Below are band gap on the k-point mesh and net spin moment per atom for 8 crystals that contain cobalt, as obtained from calculations with r2SCAN in VASP. The crystal structures were relaxed with PBE+U beforehand. Gaps under 0.1 eV are given as zero. Unlike the other columns, the mean atomic mass does not come from the calculations but from the formula.

```json
[
  {"crystal": "CoCuAsO4 (Cmcm)", "gap on the k-point mesh (eV)": 0.3, "net moment per atom (μB)": 0.00, "mean atomic mass (u)": 37.34},
  {"crystal": "CrCoF5 (Cmcm)", "gap on the k-point mesh (eV)": 1.6, "net moment per atom (μB)": 0.86, "mean atomic mass (u)": 29.42},
  {"crystal": "LiTi2CoF11 (C2/m)", "gap on the k-point mesh (eV)": 1.4, "net moment per atom (μB)": 0.20, "mean atomic mass (u)": 24.71},
  {"crystal": "La2CoIrO6 (P2_1/c)", "gap on the k-point mesh (eV)": 0.0, "net moment per atom (μB)": 0.40, "mean atomic mass (u)": 62.50},
  {"crystal": "CaCo2Si2O8 (P1)", "gap on the k-point mesh (eV)": 0.6, "net moment per atom (μB)": 0.61, "mean atomic mass (u)": 26.32},
  {"crystal": "Rb4Mn3CoF12 (I4/mmm)", "gap on the k-point mesh (eV)": 1.5, "net moment per atom (μB)": 0.10, "mean atomic mass (u)": 39.68},
  {"crystal": "Co2SiO4 (P2_1/c)", "gap on the k-point mesh (eV)": 1.5, "net moment per atom (μB)": 0.00, "mean atomic mass (u)": 29.99},
  {"crystal": "Al2Co2O5 (P6_3/mmc)", "gap on the k-point mesh (eV)": 1.2, "net moment per atom (μB)": 0.00, "mean atomic mass (u)": 27.98}
]
```

Sorting the entries by mean atomic mass does not produce any clear trend in net spin moment per atom. CrCoF5 and Co2SiO4 have nearly the same mean atomic mass (29.42 u and 29.99 u) but clearly different net spin moments per atom (0.86 μB and 0.00 μB).

Some of these crystals exist only on paper, and calculations of this kind cannot show whether all of them can be made.